Calculated work function and density of states near the Fermi level of films that contain silver

Listed: work function and density of states near the Fermi level of 20 films that contain silver, computed with PBEsol in VASP.

| crystal | crystal structure | film | work function (eV) | DOS within 0.2 eV of the Fermi level (states/eV per atom) |
|---|---|---|---|---|
| SrAg2(110) | Imma | 6.0 Å | 3.279 | 0.4 |
| LaAg2(110) | Imma | 6.0 Å | 3.374 | 1.0 |
| Mg2Ag(001) | – | 10 Å, Mg at the surface | 3.439 | 0.3 |
| Zr4CuAg(100) | C2/m | 11.4 Å | 3.932 | 1.4 |
| Cd3Ag5Au(110) | – | 12 Å, Cd at the surface | 4.198 | 0.3 |
| Ag3Sb(100) | Pmmn | 4.8 Å | 4.368 | 0.2 |
| Co2CuAg(010) | Cm | 6.5 Å | 4.495 | 1.0 |
| CuAg2Sn(010) | P2_1/m | 9.1 Å | 4.532 | 0.3 |
| Ag2Pt3(001) | C2/m | 13.5 Å | 4.542 | 0.9 |
| Cu2Ag(10-10) | P-3m1 | 4.7 Å | 4.605 | 0.4 |
| CoAg(110) | P4/nmm | 5.8 Å | 4.635 | 0.7 |
| AgAu(11-20) | WC type | 5.7 Å | 4.667 | 0.4 |
| NiCu2Ag(110) | P4mm | 5.7 Å | 4.814 | 0.8 |
| AgW3(111) | Cu3Au type | 4.6 Å | 4.865 | 1.4 |
| ZnAg2(0001) | – | 7 Å, Ag at the surface | 4.887 | 0.3 |
| LaAg2Au9(0001) | – | 7 Å, Ag at the surface | 4.918 | 0.3 |
| AgAu5(110) | C2/m | 8.2 Å | 4.936 | 0.3 |
| AgIrRu2(110) | – | 8 Å, Ag at the surface | 4.952 | 1.2 |
| AgAu2(0001) | – | 7 Å, Au at the surface | 4.989 | 0.3 |
| InAg2IN2(100) | I-4m2 | 8.5 Å | 5.070 | 0.5 |

The largest work function is found for InAg2IN2(100) (5.070 eV), the smallest for SrAg2(110) (3.279 eV). Knowing the density of states near the Fermi level of a crystal here says little about its work function.